In this section I turn to 6 point defects in crystals that contain silicon. Their maximum atomic spin moment and gap between filled and empty levels, as listed below, come from calculations with PBE0 that I carried out in VASP. The atomic positions and cell shapes are those obtained by an earlier relaxation with PBE.

| crystal | crystal structure | defect | max. spin moment of an atom (μB) | gap between filled and empty levels (eV) |
|---|---|---|---|---|
| MgSiO3 | C2/m | Cu-doped, cell of 30 atoms | 0.77 | 5.112 |
| SiSnC2 | P6_3mc | 25% Bi | 0.40 | 1.589 |
| TiSiC2 | P6_3mc | As-doped, cell of 32 atoms | 0.17 | 1.321 |
| Si3Ge3N8 | R3 | N vacancy (next to 3 Si), cell of 27 atoms | 0.10 | 0.000 |
| Si3N4 | I-43d | In-doped, cell of 28 atoms | 0.10 | 0.000 |
| Si | I-43m | Al-doped, cell of 46 atoms | 0.05 | 0.881 |

There is a tendency, though not a strict one, for the maximum atomic spin moment to increase with the gap between filled and empty levels. Consider Al-doped Si and the N vacancy in Si3Ge3N8. The gap between filled and empty levels is 0.881 eV for Al-doped Si and 0.000 eV for the N vacancy in Si3Ge3N8, so Al-doped Si has the larger gap between filled and empty levels. Its maximum atomic spin moment, however, is smaller: 0.05 μB, as against 0.10 μB. The largest maximum atomic spin moment in the table belongs to Cu-doped MgSiO3 and the smallest to Al-doped Si.